The densities of 11 crystals that contain sulfur were computed with PBEsol in VASP. The table collects the results. The mean atomic mass is not a calculated result. It follows from the formula.

| crystal | density (g/cm³) | mean atomic mass (u) |
|---|---|---|
| BeS (CsCl type) | 2.818 | 21 |
| BeS (Cmcm) | 2.210 | 21 |
| RbAsS3 (cubic perovskite) | 3.774 | 51 |
| AgGaS2 (I-42d) | 4.794 | 60 |
| MoS (zinc blende) | 5.786 | 64 |
| MoS (wurtzite) | 5.954 | 64 |
| MgPbS3 (cubic perovskite) | 4.141 | 66 |
| SbS (rock salt) | 5.545 | 77 |
| SmS (zinc blende) | 4.733 | 91 |
| LaTlS2 (P4/mmm) | 6.568 | 102 |
| PbS (P6_3/mmc) | 6.330 | 120 |

LaTlS2 has the highest density, at 6.568 g/cm³, and BeS (Cmcm) the lowest, at 2.210 g/cm³. The mean atomic mass tends to be higher in crystals whose density is higher. An exception is MoS (wurtzite). Its density is higher than that of SmS (5.954 g/cm³ against 4.733 g/cm³), but its mean atomic mass is lower: 64 u against 91 u. The atoms of SmS are heavier than those of MoS (wurtzite), yet SmS is less dense. The reason is the space they occupy. The volume per atom is 32.0 Å³ for SmS and 17.9 Å³ for MoS (wurtzite).